# Table of transverse speed of sound and band gap for crystals of three elements

For each of the 6 crystals of three elements below, the transverse speed of sound and band gap were calculated with PBEsol, using VASP.

```
crystal,transverse speed of sound (km/s),band gap (eV)
ZrRuSb (half-Heusler),2.424,0.000
NiW2B2 (Immm),3.773,0.000
In2SbP (R-3m),1.823,0.000
WPN (P3m1),3.800,0.559
K2AgAs (Cmcm),1.784,1.159
MgZn5S6 (Pmm2),2.818,2.214
```

The band gap and the transverse speed of sound do not appear to be related in any consistent way here.